With LDA in GPAW 26.7.0, the mean nearest-neighbour distance and density of states at the Fermi level were calculated for 12 crystals of two elements. The results are listed in the table.

| crystal | structure | mean nearest-neighbour distance (Å) | DOS at the Fermi level (states/eV per atom) |
|---|---|---|---|
| HgTe | rock salt | 2.97 | 0.529 |
| AgAu | WC type | 2.85 | 0.303 |
| AgPd | WC type | 2.75 | 0.453 |
| NiAg | WC type | 2.64 | 0.883 |
| NiPt | WC type | 2.58 | 1.769 |
| TaSe2 | P6_3/mmc | 2.57 | 0.924 |
| GaS | rock salt | 2.57 | 0.404 |
| AgMo3 | Pm-3n | 2.54 | 0.675 |
| ZrCl | wurtzite | 2.54 | 1.187 |
| IrSe2 | CdI2 type | 2.46 | 0.602 |
| ZrN | NiAs type | 2.26 | 0.358 |
| ZrN | zinc blende | 2.11 | 0.345 |

A clear link between mean nearest-neighbour distance and density of states at the Fermi level is not seen here. At the top of the range in density of states at the Fermi level stands NiPt, with 1.769 states/eV per atom. At the bottom stands AgAu, with 0.303 states/eV per atom. For GaS, the mean nearest-neighbour distance is 2.57 Å, and for ZrCl, 2.54 Å. These are nearly the same. The density of states at the Fermi level values, 0.404 states/eV per atom and 1.187 states/eV per atom, are not.